This table gives calculated values, not measured ones: the lattice parameter c and density of 14 crystals of space group Cmmm that contain oxygen, obtained with PBEsol+U in SIESTA.

```
crystal        c (Å)  density (g/cm³)
Ba2SrHf2TiO9  4.0960             7.41
Ba2SrHf3O9    4.1357             8.15
SiGeO4        2.8093             5.20
HfSiO4        2.9554             7.38
Ba3Ti2SnO9    4.0589             6.43
HfTi2Pb3O9    4.0256             8.94
SnSiO4        2.9800             5.79
Ba2SrTi3O9    3.9721             5.74
GeSnO4        3.1061             6.37
TiSiO4        2.8202             4.20
ZrTi2Pb3O9    4.0383             8.12
TiGeO4        2.9446             5.01
Ba2SrHfTi2O9  4.0428             6.60
Ti2SnPb3O9    4.0169             8.45
```

Crystals with a larger lattice parameter c mostly have a higher density as well. Ba2SrHf2TiO9 departs from this tendency: its lattice parameter c is larger than that of HfTi2Pb3O9 (4.0960 Å against 4.0256 Å), yet its density is lower (7.41 g/cm³ against 8.94 g/cm³). HfTi2Pb3O9 has the highest density in the table, at 8.94 g/cm³, and TiSiO4 the lowest, at 4.20 g/cm³. Among the 3 crystals that contain lead, the mean density is 8.50 g/cm³, against 6.21 g/cm³ for all other entries.